Table of gap between filled and empty levels, outward shift of the neighbours and maximum shift of a host atom for point defects in crystals that contain selenium

For 6 point defects in crystals that contain selenium, we calculated the gap between filled and empty levels, outward shift of the neighbours and maximum shift of a host atom with PBEsol+D3, using SIESTA. The results are collected in the table below.

| crystal | crystal structure | defect | gap between filled and empty levels (eV) | mean outward shift of neighbours (Å) | max. shift of a host atom (Å) |
|---|---|---|---|---|---|
| Bi4Se3 | R-3m | Se vacancy (6-fold site), cell of 27 atoms | 0.00 | -0.11 | 0.1 |
| Zn5Se4S | R3m | Zn vacancy (site 5 of 5), cell of 29 atoms | 0.00 | -0.25 | 0.3 |
| Se | P3_221 | Se vacancy, cell of 26 atoms | 0.00 | -0.28 | 0.3 |
| GaSe | – | Se vacancy, sheet, cell of 35 atoms | 0.95 | -0.32 | 0.4 |
| Cd3SeS2 | P3m1 | S vacancy (site 1 of 4), cell of 35 atoms | 0.88 | -0.43 | 0.8 |
| GeSnSe4 | I-4 | Ge vacancy, +0.8% biaxial strain in the (001) plane, cell of 29 atoms | 0.75 | -0.63 | 0.9 |

The maximum shift of a host atom is largest for the Ge vacancy in GeSnSe4 (0.9 Å) and smallest for the Se vacancy in Bi4Se3 (0.1 Å). On the whole, the outward shift of the neighbours falls as the maximum shift of a host atom rises.